### Crystals of space group P-62m that contain fluorine and their formation energy and lattice parameter a

Here are 12 crystals of space group P-62m that contain fluorine. The columns show formation energy and lattice parameter a. These are calculated values. The method is PBE+U, and the program is VASP 6.6.1. The mean atomic mass is known from the formula alone. The calculations do not produce it.

```
crystal       formation energy (eV/atom)  mean atomic mass (u)  a (Å)
Ba4Co3F14                          -3.38                 47.24  7.205
Sr4Co3F14                          -3.38                 37.77  6.944
Ba4Fe3F14                          -3.51                 46.80  7.216
Ba4Mn3F14                          -3.67                 46.67  7.198
Sr4Ni3F14                          -3.39                 37.74  6.804
Sr2Ca2Ni3F14                       -3.39                 33.21  6.764
Sr2Ca2Mn3F14                       -3.66                 32.68  6.743
Sr4Mn3F14                          -3.66                 37.20  6.836
Ca4Co3F14                          -3.34                 28.72  6.410
Ca4Ni3F14                          -3.36                 28.68  6.610
Ba4Ni3F14                          -3.38                 47.21  7.063
Ba2Sr2Mn3F14                       -3.65                 41.94  6.999
```

Ba4Fe3F14 has the largest lattice parameter a in the table, at 7.216 Å. Ca4Co3F14 has the smallest, at 6.410 Å. The mean atomic mass and the lattice parameter a tend to rise together. A higher mean atomic mass usually comes with a larger lattice parameter a. Some crystals may not follow.

An exception is Ba4Co3F14 compared with Ba4Fe3F14. Its mean atomic mass is higher: 47.24 u versus 46.80 u. Its lattice parameter a is smaller: 7.205 Å versus 7.216 Å. Split the table into two groups. The 5 crystals that contain barium have a mean lattice parameter a of 7.136 Å. The rest average 6.730 Å.